Here we have 6 point defects in crystals that contain lutetium. For each one, the density of states near the Fermi level, distance to the site's neighbours and change in volume per atom were calculated with PBEsol in VASP.

```
crystal  crystal structure                                             defect  DOS within 0.4 eV of the Fermi level (states/eV per atom)  mean distance to neighbours (Å)  change in volume (%)
LuOs2             P6_3/mmc                                           8.33% Ta                                                      0.911                             3.07                 -0.71
LuFe2          cubic Laves                                           12.5% Ta                                                      0.883                             2.89                 -1.36
LuPtBi        half-Heusler                                             25% Ni                                                      0.100                             2.78                 -2.69
LuS              rock salt                                             25% Cl                                                      0.482                             2.68                  0.31
LuOs3B2             P6/mmm                         Al-doped, cell of 36 atoms                                                      0.617                             2.47                  2.32
LuN                 I4/mmm  12.5% Hf, −0.8% biaxial strain in the (001) plane                                                      0.090                             2.27                 -1.11
```

In the table, LuOs2 with 8.33% Ta has the highest density of states near the Fermi level. That value is 0.911 states/eV per atom. At the other end sits LuN with 12.5% Hf, with 0.090 states/eV per atom. Put the distance to the site's neighbours next to the density of states near the Fermi level. Where the distance to the site's neighbours is larger, the density of states near the Fermi level is mostly higher as well. Compare LuPtBi with 25% Ni with Al-doped LuOs3B2. The distance to the site's neighbours is 2.78 Å for LuPtBi with 25% Ni and 2.47 Å for Al-doped LuOs3B2. The density of states near the Fermi level is 0.100 states/eV per atom for LuPtBi with 25% Ni and 0.617 states/eV per atom for Al-doped LuOs3B2. So here the trend breaks, since the density of states near the Fermi level of LuPtBi with 25% Ni is lower.